Calculated lattice parameter c and mean nearest-neighbour distance for crystals of space group Ccce

We calculated the lattice parameter c and mean nearest-neighbour distance of 13 crystals of space group Ccce with PET-MAD-S 1.6 in UPET, and the table collects the results.

```
crystal,c (Å),mean nearest-neighbour distance (Å)
Ag4Bi,4.960,2.8507
PtGe4,5.871,2.5727
Cd4Au,5.990,2.8174
In4Cu,6.175,2.7113
In4Au,6.350,2.8450
IrSn4,6.356,2.7523
PdSn4,6.426,2.8054
PtSn4,6.432,2.7987
AuSn4,6.529,2.8827
PtPb4,6.698,2.9119
PdPb4,6.719,2.9072
AuBi4,6.774,2.9710
AuPb4,6.875,2.9900
```

Comparing any two crystals, the one with the larger lattice parameter c usually has the larger mean nearest-neighbour distance too. The tendency does not hold for IrSn4 and Ag4Bi. Although IrSn4 has the larger lattice parameter c, 6.356 Å compared with 4.960 Å, its mean nearest-neighbour distance of 2.7523 Å is smaller than the 2.8507 Å of Ag4Bi.

PtSn4 and In4Au also do not follow the rule. Judged by lattice parameter c, PtSn4 ranks above In4Au (6.432 Å against 6.350 Å), whereas its mean nearest-neighbour distance is smaller than that of In4Au, at 2.7987 Å compared with 2.8450 Å. Along PtGe4 5.871 Å, PtSn4 6.432 Å, PtPb4 6.698 Å, where one element is replaced by the next in its group, the lattice parameter c grows step by step. AuPb4 has the largest lattice parameter c in the table, 6.875 Å, and Ag4Bi the smallest, 4.960 Å.